# Results for films that contain cobalt: surface energy, net spin moment per atom, density of states near the Fermi level and work function

We calculated the surface energy, net spin moment per atom, density of states near the Fermi level and work function of 9 films that contain cobalt with PBEsol, using GPAW. The results are collected in the table.

```
crystal         crystal structure    film  surface energy (J/m²)  net moment per atom (μB)  DOS within 0.2 eV of the Fermi level (states/eV per atom)  work function (eV)
CoAg(110)                  P4/nmm   3.9 Å                  1.717                     0.935                                                        0.9                 4.7
TiTaCoRu(110)                P4mm   4.3 Å                  2.258                     0.000                                                        0.7                 4.4
CoNi4(001)                   C2/m  10.5 Å                  2.769                     0.871                                                        1.5                 4.7
CoNi(10-10)                  R-3m   4.2 Å                  2.784                     1.260                                                        1.4                 4.8
CoRh(11-20)               WC type   7.8 Å                  2.729                     1.263                                                        1.5                 4.5
TiTaAl3Co(010)               Amm2   7.5 Å                  1.964                     0.000                                                        0.8                 4.0
FeCo3(001)                   P2/m   8.1 Å                  2.553                     1.880                                                        1.1                 5.2
Al2CoCu(110)               P4/mmm   6.1 Å                  1.769                     0.060                                                        0.6                 4.8
Co3W(0001)               P6_3/mmc   4.0 Å                  3.006                     0.476                                                        1.1                 5.1
```

Of the crystals in the table, Co3W(0001) has the highest surface energy (3.006 J/m²) and CoAg(110) the lowest (1.717 J/m²). Crystals with a higher surface energy mostly have a higher density of states near the Fermi level as well. One exception is Co3W(0001). Its surface energy is higher than that of CoRh(11-20) (3.006 J/m² against 2.729 J/m²), and still its density of states near the Fermi level, at 1.1 states/eV per atom, is lower than that of CoRh(11-20), at 1.5 states/eV per atom.